## Band gaps of crystals of space group R-3 that contain oxygen

The table below lists the band gaps of 13 crystals of space group R-3 that contain oxygen, calculated with LDA in Quantum ESPRESSO. Prior to these calculations, the structures had been relaxed with PBE. The mean atomic mass in the table is not a calculated result but follows directly from the chemical formula.

| crystal | band gap (eV) | mean atomic mass (u) |
|---|---|---|
| AlGaO3 | 3.707 | 29 |
| FeNiGe2O6 | 0.000 | 36 |
| AlInO3 | 2.330 | 38 |
| Hf8O13 | 0.924 | 78 |
| Li2TaSbO6 | 2.814 | 41 |
| Na2TaSbO6 | 2.662 | 44 |
| Al2O3 | 5.561 | 20 |
| La2AlGaO6 | 4.314 | 47 |
| NaTaO3 | 4.562 | 50 |
| FeNiC2O6 | 0.000 | 23 |
| NaNbO3 | 4.034 | 33 |
| TaAg2SbO6 | 1.474 | 61 |
| Sr2YRuO6 | 0.000 | 46 |

For the crystals considered here, the band gap and the mean atomic mass vary largely independently of each other. For the rest of the table the mean band gap is 1.830 eV, whereas for the 4 crystals that contain aluminium it is 3.978 eV. The results say nothing about whether every crystal listed can be produced. Some of them are known only from calculations.